# Calculated density and volume per atom of crystals that contain silver

The table lists 16 crystals that contain silver with their density and volume per atom. All values were calculated with PBE in VASP.

| crystal | density (g/cm³) | volume per atom (Å³) |
|---|---|---|
| AgBi2 (R-3m) | 10.59 | 27.49 |
| LiAg5F6 (P-3m1) | 6.61 | 13.83 |
| Li7AgO4 (R-3m) | 2.37 | 12.86 |
| InCu2Ag (Pm) | 9.04 | 16.07 |
| ScAgO2 (R3m) | 5.66 | 13.56 |
| Ag3Ge (Cu3Au type) | 9.19 | 17.89 |
| LiAgPtH2 (C2/c) | 9.15 | 11.32 |
| Sr2Cd5Ag5 (P-6m2) | 7.30 | 24.21 |
| AlCu4Ag (Pm) | 7.98 | 13.49 |
| AgMo5 (P2/m) | 10.10 | 16.10 |
| InCuAgAu (Pmm2) | 11.27 | 17.79 |
| CoAgAs4 (P2_1/c) | 7.14 | 18.07 |
| GaInAg2S4 (Ama2) | 4.59 | 23.92 |
| Al4Ni3Ag (R-3m) | 5.98 | 13.61 |
| Ta4AlCo8Ag3 (I4/mmm) | 11.85 | 13.54 |
| InAgO2 (P6_3/mmc) | 6.88 | 15.36 |

In this table, the volume per atom and the density show no clear relation. The density follows from the mean atomic mass over the volume per atom. For mass in u and volume in Å³, the factor 1.6605 converts the result to g/cm³.

A similar volume per atom does not mean a similar density. ScAgO2 has 13.56 Å³ and Ta4AlCo8Ag3 has 13.54 Å³, but their densities are 5.66 g/cm³ and 11.85 g/cm³. AgBi2 has the largest volume per atom in the table, 27.49 Å³. LiAgPtH2 has the smallest, 11.32 Å³.